Calculated with PET-OMat-S in UPET: Young's modulus, elastic constant C12 and elastic constant C44 of 16 crystals of space group F-43m.

```
crystal    Young's modulus (GPa)  C12 (GPa)  C44 (GPa)
LaGdCo4                    23.44      89.07       8.18
GdAgHgPt                   17.54      80.06      13.91
AlGaRu4O8                  92.15     136.96      15.52
Li2InAg                    49.50      35.93      34.26
TiSiO4                     73.31     100.55      35.26
VAl4HgSe8                  66.16      55.82      38.39
CuAgPtSn                   40.47     120.99      45.78
LiInCuAu                   61.80      76.07      52.94
TiCu4W                    164.64     116.38      59.13
ScHfFe4                   171.69      72.15      77.54
ZrHgIr4                   177.45     191.68      81.32
TiCoNiMo                  173.57     160.57      85.51
ZnNiCuPd                  113.85     144.59      89.54
Zr5SiN8                   243.66     149.95      99.86
AlCoNiIr                  149.13     193.27     135.77
Mn2CoSi                   291.94     159.45     149.65
```

Mostly, the elastic constant C44 is higher in crystals whose Young's modulus is higher. The tendency does not always hold. For AlGaRu4O8, the Young's modulus is higher than for CuAgPtSn (92.15 GPa against 40.47 GPa), and still its elastic constant C44 is lower (15.52 GPa against 45.78 GPa). Of all entries, Mn2CoSi shows the highest Young's modulus (291.94 GPa) and GdAgHgPt the lowest (17.54 GPa). Mean Young's modulus: 202.97 GPa for the 3 crystals that contain silicon, 100.11 GPa for the others.

Whether every one of these crystals can be made is not shown by such calculations. Some are known only on paper.